# On the density and volume per atom of crystals that contain aluminium

This table holds calculated density and volume per atom for 10 crystals that contain aluminium, obtained with PET-OMat-S in UPET 0.3.1. The mean atomic mass was derived from the formula rather than computed.

```
crystal            mean atomic mass (u)  density (g/cm³)  volume per atom (Å³)
Al6Si (C2/m)                      27.14             2.79                  16.2
Al4SbAsN2 (P3m1)                  41.58             4.27                  16.2
MnAl2Cu (P4/mmm)                  43.11             5.42                  13.2
Zr6Al2Co (P-62m)                  73.36             6.02                  20.2
AlGaIn2Se4 (I222)                 80.28             5.04                  26.4
AlCu2Au (Heusler)                 87.76            10.35                  14.1
Al7Pt3WMo (P312)                  87.83             9.51                  15.3
AlGaIn2Sb4 (P3m1)                101.67             5.07                  33.3
La2AlPd2 (Fdd2)                  103.53             7.30                  23.6
Al3Ir5 (Cmmm)                    130.26            15.26                  14.2
```

On the whole, the mean atomic mass rose with the density, though not in every case. A counterexample was MnAl2Cu compared with AlGaIn2Se4. Its density of 5.42 g/cm³ exceeded the 5.04 g/cm³ of AlGaIn2Se4, but its mean atomic mass of 43.11 u was lower than the 80.28 u of AlGaIn2Se4. AlGaIn2Se4 was less dense than MnAl2Cu although its atoms were heavier, because they took up more room (26.4 Å³ per atom against 13.2 Å³). Al3Ir5 had the highest density, 15.26 g/cm³, and Al6Si the lowest, 2.79 g/cm³.